We ran PBE calculations in Quantum ESPRESSO on 9 crystals that contain gallium, and what you see in the table are the resulting band gaps. One thing to keep in mind: the structures were relaxed beforehand with a different method, PBEsol. The mean atomic mass is set by the formula alone, and the calculations don't enter into it.

| crystal | structure | band gap (eV) | mean atomic mass (u) |
|---|---|---|---|
| Al3GaO6 | R3 | 4.869 | 24.7 |
| AlGa2N3 | Cm | 2.598 | 34.7 |
| AlGaIn2O6 | Cm | 1.526 | 42.2 |
| GaIn2N3 | I4/mmm | 0.214 | 56.9 |
| GaIn3N4 | P3m1 | 0.000 | 58.8 |
| Ga3SbAsP | P3m1 | 0.000 | 72.8 |
| Al2Ga2Sb3P | P-4m2 | 0.479 | 73.7 |
| Ga4InBi3P2 | R3m | 0.000 | 108.3 |
| GaIn4Sb5 | Imm2 | 0.000 | 113.8 |

The 4 crystals that contain aluminium have a mean band gap of 2.368 eV, and the rest have one of 0.043 eV. If you sort by mean atomic mass, the band gap mostly goes down, so a higher mean atomic mass tends to come with a smaller band gap. Not every crystal fits, though. Al2Ga2Sb3P has a mean atomic mass of 73.7 u against 58.8 u for GaIn3N4, but its band gap, at 0.479 eV, is larger than the 0.000 eV of GaIn3N4. One thing to keep in mind: PBE band gaps usually fall short of measured values.